## Band gap, static permittivity and electronic permittivity across a set of crystals that contain oxygen

Here are the band gap, static permittivity and electronic permittivity I got for 9 crystals that contain oxygen. All values were calculated in the unnamed code with r2SCAN.

| crystal | structure | band gap (eV) | static relative permittivity | electronic relative permittivity |
|---|---|---|---|---|
| Zr2Si3GeO12 | P2 | 4.997 | 6.1 | 2.8 |
| Na2MoO4 | spinel | 4.863 | 5.9 | 2.8 |
| MgO | rock salt | 5.684 | 9.7 | 3.0 |
| Si3GeN4O2 | P1 | 4.889 | 6.2 | 3.3 |
| ThO2 | I4_1/amd | 3.492 | 12.7 | 3.6 |
| NaNbO3 | R-3 | 4.573 | 14.1 | 3.7 |
| CdGeO3 | R-3 | 2.313 | 12.5 | 4.2 |
| La2MgSiO6 | R-3 | 4.452 | 24.6 | 4.4 |
| CsTlO | C2/m | 1.792 | 10.9 | 4.6 |

There was a general tendency for a higher electronic permittivity to go with a smaller band gap. This did not hold for MgO compared with Na2MoO4. With a higher electronic permittivity of 3.0 against 2.8, MgO still had a larger band gap, 5.684 eV against 4.863 eV.